Below we give the minimum direct gaps for 10 crystals that contain zinc, as calculated with PBE in Quantum ESPRESSO. A preceding relaxation with LDA provides the crystal structures used here. The mean atomic mass column reflects the composition only and is not a result of the calculations.

| crystal | mean atomic mass (u) | minimum direct gap (eV) |
|---|---|---|
| ZnCdTeSe (Pmm2) | 96 | 0.7 |
| Zn4Si3GeSb8 (P-4) | 87 | 0.4 |
| ZnHgS2 (R3m) | 83 | 0.5 |
| ZnCd3S4 (P3m1) | 66 | 1.4 |
| MgZn4PbS6 (R3m) | 57 | 1.3 |
| MgHf2ZnO6 (R3) | 54 | 4.9 |
| ZnS (wurtzite) | 49 | 2.5 |
| ZnS (P6_3mc) | 49 | 2.4 |
| ZnO (wurtzite) | 41 | 0.9 |
| Sc2ZnO4 (spinel) | 31 | 3.2 |

Of all entries, MgHf2ZnO6 shows the largest minimum direct gap, at 4.9 eV, while Zn4Si3GeSb8 shows the smallest minimum direct gap, at 0.4 eV. The minimum direct gap and the mean atomic mass run in opposite directions: where the minimum direct gap is larger, the mean atomic mass is usually lower. Compared with ZnO, MgHf2ZnO6 has a larger minimum direct gap (4.9 eV against 0.9 eV), yet a higher mean atomic mass (54 u against 41 u), contrary to the trend. The 3 crystals that contain oxygen have a mean minimum direct gap of 3.0 eV, and the remaining ones a mean minimum direct gap of 1.3 eV. Such calculations cannot tell whether each crystal is accessible in practice. Some of the structures exist only on paper.